### Computed defect formation energy and maximum shift of a host atom of oxygen interstitials in crystals that contain selenium

We computed defect formation energy and maximum shift of a host atom with r2SCAN+D3(BJ) in VASP for 8 oxygen interstitials in crystals that contain selenium, and the table gives the results.

| crystal | crystal structure | defect | defect formation energy (eV) | max. shift of a host atom (Å) |
|---|---|---|---|---|
| Sn4SeS7 | Cm | O interstitial, cell of 25 atoms | -0.54 | 0.401 |
| HfTiSe4 | P-3m1 | O interstitial, cell of 25 atoms | -1.72 | 1.058 |
| NbSe2 | P6_3/mmc | O interstitial, cell of 25 atoms | -1.29 | 0.568 |
| Sb2Te2Se | Cm | O interstitial, cell of 31 atoms | -0.85 | 0.563 |
| Pt2SnSe6 | P-3m1 | O interstitial, cell of 37 atoms | -0.38 | 0.570 |
| PtSeS | P3m1 | O interstitial, cell of 37 atoms | -0.04 | 0.295 |
| PtSnSe2S2 | P3m1 | O interstitial, cell of 25 atoms | -0.89 | 0.457 |
| TiSnSeS3 | P3m1 | O interstitial, cell of 37 atoms | -0.99 | 0.682 |

The largest maximum shift of a host atom in the table belongs to the O interstitial in HfTiSe4 (1.058 Å), the smallest to the O interstitial in PtSeS (0.295 Å). If you compare crystals two at a time, the one with the larger maximum shift of a host atom mostly has the lower defect formation energy. Look at the O interstitial in Pt2SnSe6 and the O interstitial in PtSnSe2S2 to see that the rule is not strict: the O interstitial in Pt2SnSe6 has a larger maximum shift of a host atom (0.570 Å against 0.457 Å), but a higher defect formation energy (-0.38 eV against -0.89 eV). Averaged over the 4 crystals that contain sulfur, the maximum shift of a host atom is 0.459 Å, compared with 0.690 Å for the rest. The defects are neutral, and their energies are for atoms exchanged with the pure elements.